In this round I calculated mean nearest-neighbour distance, formation energy and minimum optical phonon frequency for 7 crystals of space group Fm-3m using UPET with PET-OMAD-S, and I list the values here. Mean atomic masses follow from the formulas alone. They are not output of the calculations.

```
crystal	mean nearest-neighbour distance (Å)	formation energy (eV/atom)	mean atomic mass (u)	min. optical phonon at Γ (cm⁻¹)
Mg2ScTaS6	2.585	-0.78	46.69	-211
ScTaGe2S6	2.574	-0.39	56.35	-200
Ba2SbPS6	2.543	-0.93	61.98	-119
Li2TlBiCl6	2.960	-1.00	63.99	-147
Na6CdI8	3.100	-1.24	84.37	36
LiAg7	2.848	-0.06	95.25	71
Ta3Nb	2.841	0.00	158.94	95
```

- I find the highest minimum optical phonon frequency for Ta3Nb, at 95 cm⁻¹, and the lowest minimum optical phonon frequency for Mg2ScTaS6, at −211 cm⁻¹.
- On the whole, a higher mean atomic mass is mostly found in the crystals whose minimum optical phonon frequency is higher.
- The trend fails for Ba2SbPS6 and Li2TlBiCl6. Ba2SbPS6 leads in minimum optical phonon frequency, −119 cm⁻¹ to −147 cm⁻¹, and yet its mean atomic mass of 61.98 u is lower than the 63.99 u of Li2TlBiCl6.
- For the 3 entries that contain sulfur, I get a mean minimum optical phonon frequency of −177 cm⁻¹. The other crystals give a mean of 14 cm⁻¹.

Negative numbers in this phonon table stand for imaginary frequencies. Each one tells me that the structure, as given, is not stable. Whether all of these crystals can actually be made is not shown by calculations like these, and some of them exist only on paper.